Calculated Fermi velocity and density of states near the Fermi level of crystals with the hcp structure

The table lists Fermi velocity and density of states near the Fermi level for 11 crystals with the hcp structure, calculated with LDA (VWN) in FLEUR MaX-R8.1. Relaxation of the structures had been done separately with r2SCAN.

<table>
<tr><th>crystal</th><th>mean Fermi velocity (×10⁵ m/s)</th><th>DOS within 0.2 eV of the Fermi level (states/eV per atom)</th></tr>
<tr><td>Cu</td><td>10.0</td><td>0.32</td></tr>
<tr><td>Pt</td><td>3.6</td><td>1.72</td></tr>
<tr><td>Al</td><td>14.7</td><td>0.42</td></tr>
<tr><td>Mg</td><td>10.1</td><td>0.38</td></tr>
<tr><td>Sr</td><td>2.4</td><td>1.54</td></tr>
<tr><td>Nb</td><td>4.7</td><td>1.41</td></tr>
<tr><td>Sb</td><td>10.6</td><td>0.70</td></tr>
<tr><td>Tl</td><td>10.9</td><td>0.43</td></tr>
<tr><td>Zr</td><td>3.1</td><td>1.17</td></tr>
<tr><td>Pd</td><td>2.5</td><td>2.46</td></tr>
<tr><td>Ti</td><td>2.6</td><td>1.22</td></tr>
</table>

Crystals with a higher density of states near the Fermi level tend to have a lower Fermi velocity. Compared with Cu, Tl has a higher density of states near the Fermi level (0.43 states/eV per atom against 0.32 states/eV per atom) but a higher Fermi velocity (10.9 ×10⁵ m/s against 10.0 ×10⁵ m/s), contrary to the tendency.